Formation energy, band gap, volume per atom and effective electron mass of crystals of space group P31m

Below are 8 crystals of space group P31m. For each one, the table shows the formation energy, band gap, volume per atom and effective electron mass that come out of our PBE calculations in VASP.

```
crystal        formation energy (eV/atom)  band gap (eV)  volume per atom (Å³)  electron mass (mₑ)
Cu6Br5Cl                           -0.333           0.48                22.856               0.150
Al2GaIn3N6                         -0.395           0.70                13.468               0.112
Mg5CdTe5Se                         -0.854           1.97                33.438               0.164
Sc3GaIn2N6                         -0.861           1.50                14.516               0.199
Y3ScAl6In2N12                      -1.017           1.79                13.702               0.259
Tl3As5O9                           -1.105           3.02                22.285               1.167
K3As5O9                            -1.445           3.02                21.564               0.668
CaZn5O6                            -1.672           1.19                13.175               0.207
```

Formation energy and effective electron mass tend to pull in opposite directions here: a higher formation energy usually comes with a smaller effective electron mass. One exception shows up with Tl3As5O9 and CaZn5O6: Tl3As5O9 has the higher formation energy (-1.105 eV/atom against -1.672 eV/atom), and still its effective electron mass is larger, 1.167 mₑ against 0.207 mₑ. PBE tends to give band gaps that are smaller than measured.